Calculated values of mean nearest-neighbour distance, longitudinal speed of sound and Poisson's ratio for 9 crystals of space group Pmn2_1 follow. Method: PET-OMat-S, program: UPET 0.3.1.

```
crystal,mean nearest-neighbour distance (Å),longitudinal speed of sound (km/s),Poisson's ratio
CoPdGe2,2.418,4.891,0.33
MoGeO5,1.839,7.164,0.32
InAgSe2,2.601,3.253,0.36
HfPtSi2,2.591,4.444,0.36
TiIrSi2,2.490,5.075,0.40
NiPdSi2,2.356,5.761,0.34
Al2AsP,2.406,6.666,0.26
MnCoP2,2.233,7.048,0.24
Cs2SnPbI6,3.339,1.798,0.29
```

A higher longitudinal speed of sound tends to go with a smaller mean nearest-neighbour distance in this set. Counterexample: TiIrSi2, longitudinal speed of sound 5.075 km/s, mean nearest-neighbour distance 2.490 Å, against CoPdGe2, longitudinal speed of sound 4.891 km/s, mean nearest-neighbour distance 2.418 Å. The longitudinal speed of sound is higher for TiIrSi2, the mean nearest-neighbour distance larger. The mean nearest-neighbour distance is largest for Cs2SnPbI6 at 3.339 Å and smallest for MoGeO5 at 1.839 Å.